### Crystals that contain arsenic, calculated volume per atom, refractive index and bulk modulus

The table lists the volume per atom, refractive index and bulk modulus of 10 crystals that contain arsenic, calculated with PBEsol in VASP.

| crystal | volume per atom (Å³) | long-wavelength refractive index | bulk modulus (GPa) |
|---|---|---|---|
| B3SbAsP (P3m1) | 14.331 | 3.2 | 132.7 |
| ZrTiCo2As2 (P-4m2) | 15.118 | 4.3 | 173.0 |
| ZrCoAs (half-Heusler) | 16.003 | 4.2 | 167.9 |
| Mg3AsP (P-3m1) | 20.094 | 3.2 | 60.5 |
| Au3AsS3 (R3c) | 20.596 | 3.5 | 36.1 |
| Al2GaAsP2 (P3m1) | 21.148 | 3.1 | 80.8 |
| Al2GaAsP2 (Cm) | 21.161 | 3.1 | 81.0 |
| Na2SnAs2S6 (P-3) | 22.298 | 2.7 | 33.7 |
| Mg4AsBrCl4 (Amm2) | 25.356 | 1.9 | 32.1 |
| Rb2Ca2SbAs (P4mm) | 36.952 | 2.5 | 20.5 |

The bulk modulus is highest for ZrTiCo2As2 and lowest for Rb2Ca2SbAs, at 173.0 GPa and 20.5 GPa. As a rule, the bulk modulus is lower where the volume per atom is larger. Al2GaAsP2 (Cm) is an exception: its volume per atom is larger than that of Mg3AsP (21.161 Å³ against 20.094 Å³), yet its bulk modulus is higher (81.0 GPa against 60.5 GPa).